**The electron affinity, ionisation energy and minimum direct gap of films that contain indium**

The table lists 7 films that contain indium with their electron affinity, ionisation energy and minimum direct gap. All values were calculated with optB88-vdW in SIESTA. These calculations start from structures relaxed with a different method, PBEsol.

| crystal | crystal structure | film | electron affinity (eV) | ionisation energy (eV) | minimum direct gap (eV) |
|---|---|---|---|---|---|
| VInC2(10-10) | P6_3mc | 5.9 Å | 4.679 | 4.93 | 0.54 |
| GaInSbAs(11-20) | P3m1 | 8.6 Å | 3.880 | 4.96 | 1.08 |
| GaIn2As3(100) | I-4m2 | 8.4 Å | 4.081 | 4.98 | 0.90 |
| GaIn4P5(100) | Imm2 | 6.1 Å | 4.656 | 5.26 | 0.79 |
| InN(110) | zinc blende | 8.8 Å | 4.842 | 5.33 | 0.55 |
| AlGa3In2N6(10-10) | P31m | 14.8 Å | 4.243 | 5.57 | 1.33 |
| InBiS3(010) | P2_1/m | 3.9 Å | 3.856 | 5.95 | 2.18 |

At the top of the range in minimum direct gap is InBiS3(010), with 2.18 eV. At the bottom is VInC2(10-10), with 0.54 eV. In general, a larger electron affinity goes with a smaller minimum direct gap. Compare InN(110) with VInC2(10-10). The electron affinity is 4.842 eV for InN(110) and 4.679 eV for VInC2(10-10). The minimum direct gap is 0.55 eV for InN(110) and 0.54 eV for VInC2(10-10), so it is larger for the crystal with the larger electron affinity. The electron affinity of GaInSbAs(11-20) is 3.880 eV, close to the 3.856 eV of InBiS3(010). The minimum direct gap, however, is 1.08 eV for GaInSbAs(11-20) and 2.18 eV for InBiS3(010).